Change in volume per atom and distance to the site's neighbours calculated for point defects in crystals that contain tin

The table gives the change in volume per atom and distance to the site's neighbours calculated for 12 point defects in crystals that contain tin. The calculations were performed with SevenNet at the SevenNet-l3i5+D3(BJ) level.

\begin{tabular}{lrrrr}
\hline
crystal & crystal structure & defect & change in volume (\%) & mean distance to neighbours (Å) \\
\hline
PtSn3Se2S6 & Cm & Cl-doped, cell of 24 atoms & 0.38 & 2.7281 \\
SiSn3O8 & Cmmm & N-doped, cell of 24 atoms & 0.96 & 1.9922 \\
Sn2Sb2Te5 & Cm & Cl-doped, cell of 36 atoms & 0.22 & 3.0964 \\
SnS2 & R-3m & Ir-doped, cell of 36 atoms & -2.23 & 2.4116 \\
HfSnSeS3 & P3m1 & As-doped, cell of 24 atoms & -0.17 & 2.6729 \\
Si3SnO8 & Cmmm & 6.25\% N & 1.20 & 1.8263 \\
Cu2ZnSnS4 & I-42m & Co-doped, cell of 32 atoms & 0.15 & 2.2353 \\
Sr2HfSnO6 & I4/m & Ga-doped, cell of 40 atoms & -0.96 & 2.0284 \\
SnSeS & P6\_3mc & Sb-doped, +1.6\% biaxial strain in the (0001) plane, cell of 24 atoms & -1.39 & 2.5258 \\
ZrSnS4 & P-3m1 & As-doped, cell of 36 atoms & 0.23 & 2.6945 \\
Sn4Se3S5 & Pm & Cl-doped, cell of 24 atoms & 0.22 & 2.7886 \\
ZnSn7O8 & Pmm2 & 6.25\% N & -0.31 & 2.1988 \\
\hline
\end{tabular}

No clear relation between the change in volume per atom and the distance to the site's neighbours is apparent in this table. The largest distance to the site's neighbours in the table is found for Cl-doped Sn2Sb2Te5 (3.0964 Å), and the smallest for Si3SnO8 with 6.25% N (1.8263 Å).